For 12 crystals that contain germanium, the table gives the band gaps, as calculated with PBE0@PBE in GPAW 26.7.0. All structures were first relaxed with rev-vdW-DF2. Unlike the other columns, the mean atomic mass is not a result of the calculations but of the formula.

```
crystal     structure  band gap (eV)  mean atomic mass (u)
GeI2        CdI2 type          3.283                   109
GePbS2         Pmc2_1          2.207                    86
Ge8Te3SeS4         Cm          1.676                    73
Ge8Se7S            Pm          1.757                    73
Ge3SnSe2S2         Pm          1.841                    70
GeSn3O4          P2_1          2.879                    62
Ge2AsF         Pmn2_1          1.704                    60
Ge3Sn5O8           Cm          2.896                    59
GeSn3S8          P2/m          2.347                    57
SrGeS2         Pmc2_1          1.863                    56
Zn5Ge3O8           Cm          1.769                    42
GeSiC2           Amm2          2.866                    31
```

Band gap: maximum 3.283 eV (GeI2), minimum 1.676 eV (Ge8Te3SeS4). No clear link between mean atomic mass and band gap is visible here. Ge2AsF and Ge3Sn5O8: mean atomic mass 60 u and 59 u, band gap 1.704 eV and 2.896 eV. Almost equal in the one, clearly apart in the other.